The table lists the density, band gap and lattice parameter a of 6 crystals of space group Cmcm that contain sulfur, calculated with LDA in VASP 6.6.1.

| crystal | density (g/cm³) | band gap (eV) | a (Å) |
|---|---|---|---|
| CuS | 5.0 | 0.00 | 3.66 |
| SrZnSO | 5.0 | 2.24 | 3.75 |
| CuAgS | 6.6 | 0.00 | 3.84 |
| BaZnSO | 5.6 | 2.01 | 3.89 |
| AgAuS | 9.9 | 0.24 | 4.46 |
| Ag2S | 7.5 | 0.61 | 4.65 |

Crystals with a higher density tend to have a larger lattice parameter a as well. The tendency does not hold for CuAgS and BaZnSO: the density of CuAgS is higher (6.6 g/cm³ against 5.6 g/cm³), but its lattice parameter a, 3.84 Å, is smaller than that of BaZnSO, 3.89 Å. For the 3 crystals that contain silver, the lattice parameter a averages 4.32 Å. The remaining crystals average 3.77 Å.